The table lists the volume per atom and formation energy of 18 crystals of space group Pmm2, calculated with SevenNet-0 in SevenNet 0.13.0.

| crystal | volume per atom (Å³) | formation energy (eV/atom) |
|---|---|---|
| RuW2MoC4 | 10.5 | 0.1356 |
| CrFeAuPt | 14.6 | −0.0317 |
| Ga2SbP | 24.8 | −0.2349 |
| TiTaCo2 | 13.9 | −0.2873 |
| ScAlAsP | 24.7 | −0.7085 |
| YScGaInN4 | 12.4 | −0.8397 |
| Ti2TaNbN4 | 10.3 | −1.4113 |
| ZrSiGe2O6 | 12.6 | −2.0565 |
| NaZn2TlF6 | 14.2 | −2.2607 |
| BaSrTiPbO6 | 14.8 | −2.4165 |
| BaSrZrPbO6 | 15.7 | −2.4693 |
| BaSrHfPbO6 | 15.3 | −2.5466 |
| Zr2HfGeO8 | 11.3 | −2.8346 |
| BaHf2SnO6 | 14.8 | −2.9909 |
| Ba2ZrTiO6 | 14.5 | −3.1961 |
| Sr2HfTiO6 | 13.4 | −3.2818 |
| SrCaHf2O6 | 14.1 | −3.3530 |
| Hf3TiO8 | 11.1 | −3.3755 |

Comparing the volume per atom with the formation energy for these crystals gives no clear relation. The volume per atom of TiTaCo2 is 13.9 Å³ and that of SrCaHf2O6 is 14.1 Å³, almost equal. Their formation energies differ clearly, −0.2873 eV/atom against −3.3530 eV/atom. It should be kept in mind that these calculations do not establish whether each crystal can be made, and some are known only on paper.